### Table of effective electron mass and band gap for crystals that contain barium

Calculated values of effective electron mass and band gap are given for 12 crystals that contain barium. All calculations were carried out in FLEUR at the PW91 level. Prior to these calculations, the structures had been relaxed using PBEsol.

| crystal | electron mass (mₑ) | band gap (eV) |
|---|---|---|
| Ba2LaSbO6 (C2/m) | 0.60 | 4.057 |
| BaSrScTaO6 (F-43m) | 0.57 | 3.203 |
| BaSrCa2F8 (P2/m) | 0.55 | 6.742 |
| BaSrF4 (R-3m) | 0.50 | 6.904 |
| BaSrHf2O6 (P4/mmm) | 0.47 | 3.758 |
| Ba3SO2 (I4/mmm) | 0.46 | 1.877 |
| Ba3SeO2 (I4/mmm) | 0.43 | 1.797 |
| BaNa4S2Cl2 (P4/mmm) | 0.38 | 2.395 |
| Ba2TiPbO6 (Fm-3m) | 0.37 | 1.556 |
| BaSnNCl (R3m) | 0.36 | 1.533 |
| Ba3TeO2 (I4/mmm) | 0.34 | 1.460 |
| BaNa4S2Br2 (P4/mmm) | 0.34 | 2.236 |

In general, the band gap is larger where the effective electron mass is larger. Compare Ba2TiPbO6 and BaNa4S2Br2: the effective electron mass is larger for Ba2TiPbO6 (0.37 mₑ against 0.34 mₑ), whereas the band gap of Ba2TiPbO6 is smaller (1.556 eV against 2.236 eV). This does not follow the tendency. For Ba2LaSbO6 and BaSrF4, the tendency is not followed either. Ba2LaSbO6 is found to have the larger effective electron mass of the two (0.60 mₑ and 0.50 mₑ, respectively), whereas the band gap calculated for Ba2LaSbO6 (4.057 eV) is smaller than that calculated for BaSrF4 (6.904 eV). For the subset of 4 crystals that contain strontium, the average effective electron mass amounts to 0.52 mₑ, whereas the other crystals average 0.41 mₑ. Descending the group for the exchanged element (Ba3SO2 0.46 mₑ, Ba3SeO2 0.43 mₑ, Ba3TeO2 0.34 mₑ), each step lowers the effective electron mass.

The calculations do not establish that every crystal listed can be made. Some of them are purely hypothetical.